**Density of states near the Fermi level, band gap and density calculated for crystals that contain lithium**

We report here the density of states near the Fermi level, band gap and density of 7 crystals that contain lithium, as calculated at the rev-vdW-DF2 level in Quantum ESPRESSO.

```
crystal            DOS within 0.2 eV of the Fermi level (states/eV per atom)  band gap (eV)  density (g/cm³)
LiIr (WC type)                                                           0.7           0.00           12.374
Li2MgTl (Heusler)                                                        0.3           0.00            5.258
Li2MgPb (Heusler)                                                        0.3           0.00            5.209
Li2MgIn (Heusler)                                                        0.3           0.00            3.401
LiInO2 (P4/mmm)                                                          0.1           0.00            6.147
LiAuB2C2 (P-3m1)                                                         0.3           0.00            6.628
LiTaAuCl6 (R3)                                                           0.6           0.00            4.746
```

The data show no consistent trend linking the density to the density of states near the Fermi level. Of the crystals considered, LiIr has the highest density, at 12.374 g/cm³, whereas Li2MgIn, at 3.401 g/cm³, has the lowest. Separating the table into the 3 crystals that contain magnesium and the others gives mean densities of 4.623 g/cm³ and 7.474 g/cm³ respectively.